Below are the density, Fermi velocity and maximum zone-centre phonon frequency without LO shift of 13 crystals that contain rhenium. They were calculated with GPAW, using PBEsol.

| crystal | density (g/cm³) | mean Fermi velocity (×10⁵ m/s) | max. phonon at Γ, no LO shift (cm⁻¹) |
|---|---|---|---|
| Co2ReSi (Heusler) | 11.729 | 1.55 | 266.2 |
| GaCo2Re (Heusler) | 12.572 | 1.78 | 233.2 |
| Ni2ReSi (Heusler) | 11.642 | 2.54 | 243.6 |
| PtRe (Pmma) | 21.656 | 3.65 | 186.8 |
| LuAlNiRe (F-43m) | 12.044 | 3.96 | 277.5 |
| Re2Pb (I4/mmm) | 17.864 | 4.51 | 196.5 |
| AlRe2 (I4/mmm) | 15.659 | 4.90 | 349.2 |
| ZnRe2 (I4/mmm) | 17.198 | 5.16 | 227.7 |
| NbRe2 (CdI2 type) | 16.507 | 5.27 | 221.8 |
| ReW3 (P2/m) | 19.862 | 6.11 | 217.1 |
| ReW (CsCl type) | 20.273 | 6.38 | 92.3 |
| Re2Si (I4/mmm) | 16.514 | 6.48 | 343.8 |
| ReO3 (ReO3 type) | 7.411 | 8.82 | 696.9 |

The highest maximum zone-centre phonon frequency without LO shift was found for ReO3, at 696.9 cm⁻¹. The lowest maximum zone-centre phonon frequency without LO shift belonged to ReW, at 92.3 cm⁻¹. A higher maximum zone-centre phonon frequency without LO shift generally went together with a lower density. Against this tendency, the density of AlRe2 (15.659 g/cm³) was higher than that of Ni2ReSi (11.642 g/cm³), even though its maximum zone-centre phonon frequency without LO shift was higher (349.2 cm⁻¹ against 243.6 cm⁻¹).